For 9 crystals of space group Amm2 that contain tellurium, minimum direct gaps were calculated with PBEsol using GPAW. The results are given below. The column for mean atomic mass is computed from the formula alone.

| crystal | mean atomic mass (u) | minimum direct gap (eV) |
|---|---|---|
| ZrTeO5 | 43 | 0.248 |
| Cd4TeSeS2 | 90 | 0.283 |
| Zn2Cd2Te2SeS | 90 | 0.453 |
| Ge2Pb4TeSe4S | 121 | 0.481 |
| CdPb3Te3Se | 149 | 0.509 |
| Mg2Pb4TeSe4S | 113 | 0.531 |
| W3TeO12 | 54 | 1.352 |
| Mg4Te2SeS | 58 | 1.638 |
| Mg3CdTe4 | 87 | 1.716 |

- Within this set, mean atomic mass does not follow minimum direct gap in any clear way.
- Averaged over the 3 entries that contain magnesium, the minimum direct gap is 1.295 eV, compared with 0.554 eV for the rest.
- The largest minimum direct gap in the table belongs to Mg3CdTe4 (1.716 eV), the smallest to ZrTeO5 (0.248 eV).